### Crystals of space group Pm, calculated densities

In the table, 6 crystals of space group Pm are given with their densities, which were obtained from SevenNet-0+D3(BJ) calculations in SevenNet. Mean atomic masses are taken from the formulas and are not results of the calculations.

| crystal | mean atomic mass (u) | density (g/cm³) |
|---|---|---|
| Si2GeN4 | 26 | 3.96 |
| ZnSnF6 | 37 | 4.72 |
| TaNb3As4O20 | 39 | 3.94 |
| ZrHf2TiO8 | 52 | 7.67 |
| Bi4S4ICl3 | 100 | 6.28 |
| HfSn3Se5S3 | 85 | 5.86 |

- A tendency can be seen for the density to be higher in crystals whose mean atomic mass is higher.
- An exception is found for TaNb3As4O20 and Si2GeN4: the mean atomic mass of TaNb3As4O20 is higher (39 u against 26 u), yet its density is lower (3.94 g/cm³ against 3.96 g/cm³).
- Of all crystals in the table, TaNb3As4O20 has the lowest density (3.94 g/cm³) and ZrHf2TiO8 the highest (7.67 g/cm³).